The mean nearest-neighbour distance, ionisation energy and band gap of single layers as calculated

Listed here are the mean nearest-neighbour distance, ionisation energy and band gap of 18 single layers, each value calculated with WC in Quantum ESPRESSO 7.5.

| crystal | mean nearest-neighbour distance (Å) | ionisation energy (eV) | band gap (eV) |
|---|---|---|---|
| BN | 1.45 | 5.9 | 4.6 |
| AlBN2 | 1.53 | 5.3 | 3.4 |
| InBr3 | 2.69 | 7.3 | 3.0 |
| SnO | 2.23 | 5.5 | 3.0 |
| AlN | 1.80 | 5.4 | 3.0 |
| PbO | 2.23 | 4.8 | 2.7 |
| GeO | 2.08 | 5.5 | 2.1 |
| GaSe | 2.45 | 5.9 | 2.1 |
| InI3 | 2.92 | 6.3 | 1.8 |
| WMoSe4 | 2.52 | 5.2 | 1.5 |
| GaTe | 2.55 | 5.4 | 1.5 |
| Mo3Te2Se4 | 2.56 | 5.1 | 1.4 |
| GeS | 2.38 | 4.6 | 1.3 |
| Bi2S3 | 2.77 | 6.4 | 1.0 |
| Bi2Te3 | 3.08 | 5.4 | 0.9 |
| GeSe | 2.51 | 4.3 | 0.9 |
| Bi2Se3 | 2.89 | 6.0 | 0.8 |
| PtTe2 | 2.69 | 4.8 | 0.7 |

In most pairs of crystals, the one with the larger band gap has the smaller mean nearest-neighbour distance. One deviation concerns InBr3 and GeS: with 3.0 eV against 1.3 eV, InBr3 has the larger band gap, yet its mean nearest-neighbour distance, 2.69 Å, is larger than the 2.38 Å of GeS. No crystal here has a band gap above that of BN (4.6 eV) or below that of PtTe2 (0.7 eV).